For 15 crystals of three elements, we calculated the volume per atom, band gap and effective electron mass with r2SCAN, using VASP, and collect the results in the following table.

```
crystal,volume per atom (Å³),band gap (eV),electron mass (mₑ)
AlIn5As6 (Pmm2),27.447,0.4,0.031
ZnCdSe2 (P-4m2),25.660,1.3,0.108
CsMgBi (P4/nmm),38.626,1.0,0.115
Al2PN (Pmc2_1),14.709,1.0,0.263
Mg5Te4S (R3m),31.299,2.5,0.276
Y5InN6 (P2/m),14.354,1.1,0.287
Li2SnTe3 (Imm2),32.634,0.7,0.288
Si4GeC (C222_1),16.416,0.6,0.293
Rb4HgP2 (R-3m),40.259,1.1,0.303
K6ZnTe4 (P6_3mc),39.194,2.0,0.315
Al7As3P4 (R3m),21.475,1.6,0.332
LaAuSe2 (Pnnm),28.695,1.9,0.401
NaYbSe2 (R-3m),24.531,2.3,0.482
Y3AlO6 (R-3),12.977,5.1,2.047
Y12SiO20 (I23),12.516,3.5,3.040
```

In most cases, a larger band gap goes together with a larger effective electron mass. ZnCdSe2 is an exception to this trend: its band gap is larger than that of Si4GeC (1.3 eV against 0.6 eV), yet its effective electron mass is smaller (0.108 mₑ against 0.293 mₑ). For the 3 crystals that contain yttrium, the mean effective electron mass comes to 1.791 mₑ. The other crystals give a mean of 0.267 mₑ. At the two ends of the range in effective electron mass are Y12SiO20, with 3.040 mₑ, and AlIn5As6, with 0.031 mₑ.